Densities of states near the Fermi level in crystals that contain yttrium

Listed below are 11 crystals that contain yttrium with their densities of states near the Fermi level, as computed with PBEsol in GPAW 26.7.0. These calculations used structures relaxed in advance with PBE. The mean atomic mass given in the table derives from the formula alone.

| crystal | structure | mean atomic mass (u) | DOS within 0.2 eV of the Fermi level (states/eV per atom) |
|---|---|---|---|
| YVCoAu | Amm2 | 98.9 | 0.701 |
| LaYRu4P4 | C2/m | 75.6 | 0.416 |
| YCoPb5 | P4/mmm | 169.1 | 0.643 |
| YZrFe2Co2 | Imm2 | 68.3 | 0.931 |
| Y2PTe2Se | P-3m1 | 90.5 | 1.167 |
| Y2AlGe2Sn | C2/m | 78.1 | 0.411 |
| BaYAu2O5 | P4/mmm | 77.8 | 0.368 |
| Y2GaSn2As | Amm2 | 93.3 | 0.421 |
| YNi2B2C | I4/mmm | 40.0 | 0.479 |
| YIn3 | Cu3Au type | 108.3 | 0.445 |
| YNi | Pnma | 73.8 | 0.750 |

The highest and lowest values of the density of states near the Fermi level are those of Y2PTe2Se (1.167 states/eV per atom) and BaYAu2O5 (0.368 states/eV per atom). No clear relation between the density of states near the Fermi level and the mean atomic mass is apparent in the table.